### Density of states near the Fermi level and density of crystals of space group R3 that contain germanium

Below are density of states near the Fermi level and density for 7 crystals of space group R3 that contain germanium. The values come from PBE calculations run in VASP.

```json
[
  {"crystal": "Co3PtSi3Ge", "DOS within 0.2 eV of the Fermi level (states/eV per atom)": 0.459, "density (g/cm³)": 9.00},
  {"crystal": "Co3NiGe4", "DOS within 0.2 eV of the Fermi level (states/eV per atom)": 0.468, "density (g/cm³)": 8.66},
  {"crystal": "Pd4Si3Ge", "DOS within 0.2 eV of the Fermi level (states/eV per atom)": 0.303, "density (g/cm³)": 8.08},
  {"crystal": "Co3PdSi3Ge", "DOS within 0.2 eV of the Fermi level (states/eV per atom)": 0.443, "density (g/cm³)": 7.53},
  {"crystal": "Co3NiSi3Ge", "DOS within 0.2 eV of the Fermi level (states/eV per atom)": 0.406, "density (g/cm³)": 7.15},
  {"crystal": "Ge7Sn", "DOS within 0.2 eV of the Fermi level (states/eV per atom)": 0.250, "density (g/cm³)": 5.61},
  {"crystal": "Ca3SiGe5", "DOS within 0.2 eV of the Fermi level (states/eV per atom)": 0.127, "density (g/cm³)": 4.05}
]
```

Mostly, the density of states near the Fermi level is higher in crystals whose density is higher. Co3PtSi3Ge and Co3NiGe4 go against this. Co3PtSi3Ge has the higher density (9.00 g/cm³ against 8.66 g/cm³), yet its density of states near the Fermi level is lower: 0.459 states/eV per atom against 0.468 states/eV per atom. The density of states near the Fermi level ranges from 0.127 states/eV per atom for Ca3SiGe5 to 0.468 states/eV per atom for Co3NiGe4.

Some of these crystals exist only on paper. Calculations like these cannot tell which of them can be made.